**Minimum optical phonon frequency and Young's modulus for crystals of three elements**

We calculated minimum optical phonon frequency and Young's modulus for 7 crystals of three elements. The method was SevenNet-l3i5. The program was SevenNet. The results are listed below. Unlike the other columns, the mean atomic mass needs no calculation. It is fixed by the formula.

| crystal | min. optical phonon at Γ (cm⁻¹) | mean atomic mass (u) | Young's modulus (GPa) |
|---|---|---|---|
| HfV2C3 (C2/m) | 96 | 52.73 | 387.1 |
| IrSnO4 (Cmmm) | 87 | 62.49 | 216.5 |
| ZnSnO3 (C2/m) | 78 | 46.42 | 80.6 |
| CrMoN2 (Cm) | 76 | 43.99 | 354.7 |
| Co3RhRu4 (Pmm2) | 67 | 85.50 | 201.7 |
| Al5As2P3 (R3m) | 54 | 37.77 | 95.9 |
| Mg2InN (R-3m) | 48 | 44.36 | 66.9 |

The minimum optical phonon frequency ranges from 48 cm⁻¹ for Mg2InN to 96 cm⁻¹ for HfV2C3. A higher Young's modulus tends to go with a higher minimum optical phonon frequency. Co3RhRu4 and ZnSnO3 run against this tendency. The Young's modulus of Co3RhRu4 is higher, at 201.7 GPa against 80.6 GPa. Yet its minimum optical phonon frequency is lower, at 67 cm⁻¹ against 78 cm⁻¹.